Calculated values only: surface energy, density of states near the Fermi level and work function of 13 films with (010) faces, obtained with VASP at the PBEsol level.

| crystal | crystal structure | film | surface energy (J/m²) | DOS within 0.2 eV of the Fermi level (states/eV per atom) | work function (eV) |
|---|---|---|---|---|---|
| Co2Ge(010) | Pnma | 7.6 Å | 2.165 | 1.1 | 4.8 |
| Fe3Ni(010) | Cmmm | 7.8 Å | 2.600 | 1.0 | 4.9 |
| FeCo(010) | Cmmm | 15.9 Å | 2.627 | 0.9 | 5.0 |
| Ti3MoN2(010) | Imm2 | 8.3 Å | 2.105 | 0.9 | 3.6 |
| SrHfRu4Si4(010) | C2/m | 4.1 Å | 2.144 | 0.8 | 4.2 |
| In3AuSn(010) | Cm | 3.5 Å | 0.558 | 0.7 | 3.9 |
| NbSb2(010) | C2/m | 7.2 Å | 1.453 | 0.6 | 4.5 |
| Pd7Se2(010) | P2_1/c | 10.7 Å | 1.257 | 0.6 | 4.9 |
| TiWSi4(010) | Amm2 | 5.0 Å | 2.126 | 0.6 | 4.7 |
| ZrHfCN(010) | P2_1/m | 6.5 Å | 3.363 | 0.5 | 3.4 |
| Ni2AsP(010) | C2/m | 7.0 Å | 1.168 | 0.5 | 4.9 |
| MoSi2C3(010) | Imm2 | 14.4 Å | 1.706 | 0.4 | 5.2 |
| SiGeC(010) | Imm2 | 6.9 Å | 1.505 | 0.2 | 4.7 |

For these entries, density of states near the Fermi level and work function appear unrelated. The work function ranges from 3.4 eV for ZrHfCN(010) to 5.2 eV for MoSi2C3(010).